In this example we computed the electron affinity, band gap and ionisation energy of 9 films that contain germanium. Every calculation used PBE0@PBE and was run in GPAW. Before these calculations, the crystal structures had been relaxed with PBE.

| crystal | crystal structure | film | electron affinity (eV) | band gap (eV) | ionisation energy (eV) |
|---|---|---|---|---|---|
| GeTe(11-20) | R3m | 6.3 Å | 3.923 | 1.7 | 5.597 |
| SiGe(110) | zinc blende | 11.9 Å, H-capped | 2.883 | 2.3 | 5.216 |
| GeSnO4(100) | Cmmm | 16.3 Å | 6.876 | 2.7 | 9.620 |
| SiGe5(100) | Imm2 | 4.0 Å, H-capped | 2.439 | 3.3 | 5.751 |
| CsGeBr3(11-20) | R3m | 12.0 Å | 2.831 | 3.7 | 6.542 |
| GeO2(0001) | P3_121 | 5.8 Å | 5.445 | 4.5 | 9.993 |
| HfGeO4(001) | I4_1/a | 7.9 Å | 3.127 | 6.1 | 9.195 |
| ZrGeO4(001) | I4_1/a | 8.0 Å | 2.934 | 6.3 | 9.203 |
| Cs2GeF6(110) | Fm-3m | 13.0 Å | 1.409 | 8.9 | 10.276 |

The largest band gap in the table belonged to Cs2GeF6(110), with 8.9 eV, and the smallest to GeTe(11-20), with 1.7 eV. As a rule, a larger band gap went along with a higher ionisation energy in this table. The rule was a tendency, and it had exceptions.

The trend did not hold for every pair. CsGeBr3(11-20) had the larger band gap (3.7 eV against 2.7 eV), yet its ionisation energy (6.542 eV) was lower than that of GeSnO4(100) (9.620 eV). A second case that broke the pattern involved ZrGeO4(001) and GeO2(0001). For ZrGeO4(001) we obtained a band gap of 6.3 eV and an ionisation energy of 9.203 eV, and for GeO2(0001) a band gap of 4.5 eV and an ionisation energy of 9.993 eV. So ZrGeO4(001) had the larger band gap, but its ionisation energy was lower.